The following table gathers 14 crystals of space group Fddd. For each of them, the minimum direct gap and formation energy were obtained by calculation with PBEsol in GPAW.

```
crystal     minimum direct gap (eV)  formation energy (eV/atom)
Na2SO4                        5.129                     -1.8789
Cs2TaAgS4                     2.603                     -1.0956
Cs2NbCuSe4                    2.030                     -0.9724
Cs2LiVS4                      1.556                     -1.2261
Ag2SO4                        1.361                     -0.8672
K2VAgS4                       1.355                     -0.9580
Rb2Pd3S4                      1.347                     -0.7670
Cs2Pd3Se4                     1.170                     -0.7393
K2VAgSe4                      1.048                     -0.8192
Rb2Pd3Se4                     0.970                     -0.7027
K2Pd3Se4                      0.811                     -0.6862
K2VAgTe4                      0.626                     -0.5307
Na2Pd3Se4                     0.563                     -0.5685
Rb2Pd3Te4                     0.543                     -0.6179
```

Of all the crystals in the table, K2VAgTe4 has the highest formation energy, -0.5307 eV/atom, and Na2SO4 the lowest, -1.8789 eV/atom. On the whole, the formation energy is lower where the minimum direct gap is larger. This is a tendency, not a strict law. Compare K2VAgTe4 with Rb2Pd3Te4. The minimum direct gap is 0.626 eV for K2VAgTe4 and 0.543 eV for Rb2Pd3Te4, so that of K2VAgTe4 is larger. Even so, the formation energy of K2VAgTe4, -0.5307 eV/atom, is higher than that of Rb2Pd3Te4, -0.6179 eV/atom. It is useful to split the table. The 6 crystals that contain sulfur average -1.1321 eV/atom in formation energy, while the others average -0.7046 eV/atom.